## Elastic constant C12 and shear modulus across a set of crystals that contain aluminium

The table below lists the calculated elastic constant C12 and shear modulus of 7 crystals that contain aluminium, obtained with PET-OMat-S in UPET 0.3.1.

| crystal | structure | C12 (GPa) | shear modulus (GPa) |
|---|---|---|---|
| Al3NiRu | I4mm | 127 | 90 |
| ScAl2Ga3N6 | P31m | 121 | 92 |
| LaCeAl2Sn2 | P-6m2 | 48 | 33 |
| Al2Ga2Sb3As | R3m | 30 | 30 |
| AlSb2P3 | I-4m2 | 27 | 11 |
| AlB3As2P2 | R3m | 25 | 65 |
| Al2GaInSb4 | P-4m2 | 17 | 24 |

The elastic constant C12 and the shear modulus tend to rise together, with a higher elastic constant C12 generally accompanied by a higher shear modulus. Not every crystal follows this pattern. Compare Al2Ga2Sb3As and AlB3As2P2, whose elastic constant C12 values are 30 GPa and 25 GPa, respectively. Although the elastic constant C12 of Al2Ga2Sb3As is higher, its shear modulus (30 GPa) is lower than that of AlB3As2P2 (65 GPa).

On average, the shear modulus comes to 22 GPa for the 3 crystals that contain antimony and to 70 GPa for the others. The highest shear modulus in the table belongs to ScAl2Ga3N6 (92 GPa), and the lowest to AlSb2P3 (11 GPa).